The table below lists the maximum gap near the Fermi level, change in volume per atom and distance to the site's neighbours of 11 point defects in crystals that contain molybdenum. All values were calculated with rev-vdW-DF2 using VASP.

| crystal | crystal structure | defect | max. gap near the Fermi level (eV) | change in volume (%) | mean distance to neighbours (Å) |
|---|---|---|---|---|---|
| WMoTe2Se2 | P3m1 | Bi-doped, +2.25% biaxial strain in the (0001) plane, cell of 24 atoms | 0.259 | 1.399 | 2.920 |
| WMoTeSe3 | P3m1 | 16.7% Sb | 0.435 | −0.367 | 2.793 |
| MoTe2 | P6_3/mmc | 6.25% Sb | 0.313 | −1.691 | 2.749 |
| WMoTe2S2 | P-6m2 | 12.5% I | 0.279 | −0.304 | 2.743 |
| WMoSe3S | P3m1 | Te-doped, cell of 24 atoms | 0.678 | 1.631 | 2.714 |
| MoTeSe | P3m1 | 8.33% Nb | 0.352 | 0.080 | 2.603 |
| MoSe2 | P6_3/mmc | Nb-doped, +3.6% biaxial strain in the (0001) plane, cell of 24 atoms | 0.402 | −0.611 | 2.591 |
| Mo4Te5S3 | Pm | Se-doped, cell of 24 atoms | 0.541 | 0.761 | 2.545 |
| Mo2Te3Se | P3m1 | 8.33% As | 0.398 | −2.566 | 2.530 |
| WMoS4 | P-6m2 | 6.25% Cl | 0.536 | 0.101 | 2.526 |
| WMo3Te4Se4 | P3m1 | S-doped, cell of 48 atoms | 0.265 | −0.791 | 2.421 |

The distance to the site's neighbours ranges from 2.421 Å for S-doped WMo3Te4Se4 to 2.920 Å for Bi-doped WMoTe2Se2. For these crystals, knowledge of the change in volume per atom gives no clear indication of the distance to the site's neighbours.